Crystals of space group P6_3/mmc compared by shear modulus and bulk modulus

We calculated the shear modulus and bulk modulus of 8 crystals of space group P6_3/mmc with SevenNet-l3i5, using SevenNet 0.13.0, and collect the values below. The mean atomic mass listed here is derived from the formula rather than calculated.

| crystal | shear modulus (GPa) | bulk modulus (GPa) | mean atomic mass (u) |
|---|---|---|---|
| TiMnN2 | 89.4 | 254 | 32.70 |
| MgNi2Si | 56.0 | 112 | 42.44 |
| Ga2Cd4O7 | 12.4 | 122 | 53.93 |
| KCuAs | 13.1 | 32 | 59.19 |
| LiBiO2 | 16.1 | 83 | 61.98 |
| Fe2Re | 126.4 | 263 | 99.30 |
| NiPtGe | 32.9 | 182 | 108.80 |
| AlPt2 | 27.1 | 198 | 139.05 |

No crystal in the table exceeds the shear modulus of Fe2Re, and none falls below that of Ga2Cd4O7. The bulk modulus and the shear modulus tend to move together. Where the bulk modulus is higher, the shear modulus is mostly higher too. An exception appears between Ga2Cd4O7 (bulk modulus 122 GPa, shear modulus 12.4 GPa) and LiBiO2 (bulk modulus 83 GPa, shear modulus 16.1 GPa). The bulk modulus is higher for Ga2Cd4O7, but its shear modulus is lower. The comparison of AlPt2 with MgNi2Si gives one more exception. With 198 GPa, the bulk modulus of AlPt2 is higher than the 112 GPa of MgNi2Si, but the shear modulus of AlPt2 is lower, 27.1 GPa against 56.0 GPa.